Crystals that contain niobium: mean nearest-neighbour distance and density

For 10 crystals that contain niobium, the mean nearest-neighbour distance and density below were computed with MACE-MPA-0 using MACE.

```
crystal     structure  mean nearest-neighbour distance (Å)  density (g/cm³)
TaNbCo2Ru2       Imm2                                2.565             11.6
Hf2NbNiSi4         Pm                                2.471              8.3
ZrNbPb2O6      P4/mmm                                2.231              8.0
BaNb2PbO6      P4/mmm                                2.237              7.3
Nb4AlCdC2       P-6m2                                2.388              7.2
Nb2PbO6            R3                                1.993              6.2
Sr3TiNb2O9      P-3m1                                2.172              5.4
LiNb2AgO6          R3                                2.003              5.1
KScNb2O6        I-42m                                2.130              4.9
Li2NbCr3O8       R-3m                                2.011              4.2
```

At the extremes of density stand TaNbCo2Ru2 with 11.6 g/cm³ and Li2NbCr3O8 with 4.2 g/cm³. Broadly, density and mean nearest-neighbour distance rise together, so a higher density usually means a larger mean nearest-neighbour distance. The trend fails for Nb2PbO6 against KScNb2O6. With the higher density (6.2 g/cm³ against 4.9 g/cm³), Nb2PbO6 has the smaller mean nearest-neighbour distance (1.993 Å against 2.130 Å). ZrNbPb2O6 and Nb4AlCdC2 form one more exception, as ZrNbPb2O6 has the higher density of the two (8.0 g/cm³ and 7.2 g/cm³) but a smaller mean nearest-neighbour distance (2.231 Å and 2.388 Å). For the 7 crystals that contain oxygen, the density averages 5.9 g/cm³. For the others it averages 9.0 g/cm³. Whether every crystal here can be made is not shown by such calculations, and some exist only on paper.